### Crystals of space group P6_3cm: lattice parameter c, mean nearest-neighbour distance and density

For 9 crystals of space group P6_3cm, we compute the lattice parameter c, mean nearest-neighbour distance and density with PBE, using VASP 6.6.1, and collect the results in the table below.

```
crystal    c (Å)  mean nearest-neighbour distance (Å)  density (g/cm³)
Li8CoSe6  14.089                                 2.48              3.1
Li8CoS6   13.357                                 2.35              1.9
YAgO3     11.565                                 2.11              5.8
LaAgO3    11.538                                 2.14              6.2
LuFeO3    11.394                                 1.99              7.7
ScAgO3    11.391                                 2.06              5.3
Li8IrO6   10.847                                 1.94              3.9
Li8CoO6   10.843                                 1.91              2.4
Li8RhO6   10.757                                 1.94              2.9
```

The mean nearest-neighbour distance ranges from 1.91 Å for Li8CoO6 up to 2.48 Å for Li8CoSe6. Crystals with a larger lattice parameter c tend to have a larger mean nearest-neighbour distance as well. YAgO3 does not follow this trend. Its lattice parameter c is larger than that of LaAgO3 (11.565 Å against 11.538 Å), but its mean nearest-neighbour distance is smaller (2.11 Å against 2.14 Å). We see a steady rise of the mean nearest-neighbour distance along Li8CoO6 1.91 Å, Li8CoS6 2.35 Å, Li8CoSe6 2.48 Å, where each step swaps one element for the next heavier member of its group.